Listed below are the density and volume per atom of 11 crystals of space group Pm, as calculated in LAMMPS 22 Jul 2025 with rigid-ion Morse.

\begin{tabular}{lrr}
\hline
crystal & density (g/cm³) & volume per atom (Å³) \\
\hline
Mg2ZnNiO4 & 4.130 & 11.90 \\
Zn3CoO4 & 5.655 & 11.71 \\
MgZn7O8 & 5.419 & 11.68 \\
ZrGeSn2O8 & 6.363 & 11.51 \\
MgZn3Sn2O8 & 6.112 & 11.37 \\
Zr2SiGeO8 & 5.256 & 10.82 \\
TiSiSn2O8 & 5.734 & 10.65 \\
Li4MgZnSiGeO8 & 3.384 & 10.62 \\
TiSi2SnO8 & 4.985 & 9.74 \\
SiGe2SnO8 & 5.975 & 9.73 \\
TiSi2GeO8 & 4.625 & 9.12 \\
\hline
\end{tabular}

Among these crystals, the density is highest for ZrGeSn2O8 (6.363 g/cm³) and lowest for Li4MgZnSiGeO8 (3.384 g/cm³). For the crystals considered here, the volume per atom and the density vary largely independently of each other.

Density may be expressed as the ratio of the mean atomic mass to the volume per atom. When these quantities are given in u and Å³ respectively, the factor 1.6605 converts the result to g/cm³. Although the volume per atom of TiSiSn2O8 (10.65 Å³) is close to that of Li4MgZnSiGeO8 (10.62 Å³), the two differ markedly in density, with 5.734 g/cm³ and 3.384 g/cm³. Among the 5 crystals that contain tin, the density averages 5.834 g/cm³, whereas the remaining crystals average 4.745 g/cm³.